# Static permittivity, birefringence and volume per atom of crystals of two elements

We calculated the static permittivity, birefringence and volume per atom for 6 crystals of two elements, using PBEsol in Quantum ESPRESSO, and collected the results in the table that follows.

| crystal | structure | static relative permittivity | birefringence, extraordinary less ordinary index | volume per atom (Å³) |
|---|---|---|---|---|
| RbBr | zinc blende | 3.46 | 0.00 | 55.809 |
| ZrO2 | rutile | 36.54 | 0.14 | 12.715 |
| MgS | wurtzite | 6.79 | 0.03 | 22.520 |
| SiO2 | fluorite | 37.76 | 0.00 | 7.831 |
| LaCl3 | P6_3/m | 9.03 | 0.09 | 25.838 |
| KN3 | P4/mmm | 6.50 | 0.42 | 17.042 |

Looking across the table, a larger volume per atom tends to come with a lower static permittivity. Compare LaCl3 with KN3. The volume per atom is larger for LaCl3 (25.838 Å³ against 17.042 Å³), but the static permittivity of LaCl3 is higher (9.03 against 6.50). RbBr comes out with the largest volume per atom in the table, 55.809 Å³, while SiO2 has the smallest, 7.831 Å³.